Using PET-OMat-S in UPET, we computed the formation energy and mean nearest-neighbour distance of 10 crystals that contain lanthanum. The table summarizes these results.

| crystal | formation energy (eV/atom) | mean nearest-neighbour distance (Å) |
|---|---|---|
| La2Zn6Ge3 (P-62m) | −0.453 | 2.672 |
| La2AsN (P4/mmm) | −1.102 | 2.908 |
| LaPt2Si2 (P4/nmm) | −1.124 | 2.631 |
| La2AuPt3Si3Sn (P1) | −0.880 | 2.615 |
| La2Ga11In (Cm) | −0.349 | 2.651 |
| LaAl3 (P6_3/mmc) | 0.174 | 2.876 |
| La7Ni3 (P6_3mc) | −0.228 | 2.902 |
| LaAuSn (P6_3mc) | −0.884 | 2.969 |
| LaAu2 (P6/mmm) | −0.841 | 2.955 |
| La2PN (P4/mmm) | −1.221 | 2.865 |

In this set, the mean nearest-neighbour distance does not follow the formation energy in any clear way. At 0.174 eV/atom, LaAl3 shows the highest formation energy of the set. La2PN shows the lowest, with −1.221 eV/atom.